For 11 films with (100) faces that contain sulfur, we collect here the surface energy, ionisation energy, minimum direct gap and mean nearest-neighbour distance as obtained from PBEsol calculations carried out in the unnamed code.

| crystal | crystal structure | film | surface energy (J/m²) | ionisation energy (eV) | minimum direct gap (eV) | mean nearest-neighbour distance (Å) |
|---|---|---|---|---|---|---|
| CdSO4(100) | Pmn2_1 | 9.8 Å | 0.39 | 7.65 | 3.3 | 1.61 |
| HgSO4(100) | Pmn2_1 | 13.1 Å | 0.32 | 7.56 | 2.0 | 1.61 |
| Sr2ZnCu2S2O2(100) | I4/mmm | 6.0 Å | 0.85 | 3.82 | 0.4 | 2.23 |
| SrS3(100) | Aea2 | 16.9 Å | 0.32 | 4.40 | 0.9 | 2.29 |
| Ag3AsS4(100) | Pmn2_1 | 15.5 Å | 0.32 | 5.64 | 0.8 | 2.30 |
| Mg2AlAgS4(100) | I-42m | 14.2 Å | 0.89 | 6.30 | 1.7 | 2.31 |
| Ag2GeTeS2(100) | Imm2 | 8.3 Å | 0.29 | 5.37 | 0.8 | 2.35 |
| ZnCd2S3(100) | C2 | 12.0 Å | 0.45 | 6.02 | 1.7 | 2.37 |
| Zn4TeSe2S(100) | I-42m | 5.7 Å | 0.34 | 5.77 | 2.1 | 2.45 |
| Cd3Hg2SeS4(100) | I-4m2 | 8.3 Å | 0.32 | 5.59 | 1.0 | 2.48 |
| InTlS2(100) | I4/mcm | 3.9 Å | 0.23 | 5.65 | 1.5 | 2.66 |

Crystals with a larger minimum direct gap tend to have a higher ionisation energy as well. Among the departures from this tendency is Zn4TeSe2S(100). Its minimum direct gap of 2.1 eV exceeds the 1.7 eV of Mg2AlAgS4(100), whereas its ionisation energy (5.77 eV) is lower than the 6.30 eV found for Mg2AlAgS4(100). The minimum direct gap ranges from 0.4 eV for Sr2ZnCu2S2O2(100) to 3.3 eV for CdSO4(100). The 3 crystals that contain cadmium have a mean minimum direct gap of 2.0 eV, compared with 1.3 eV for the rest.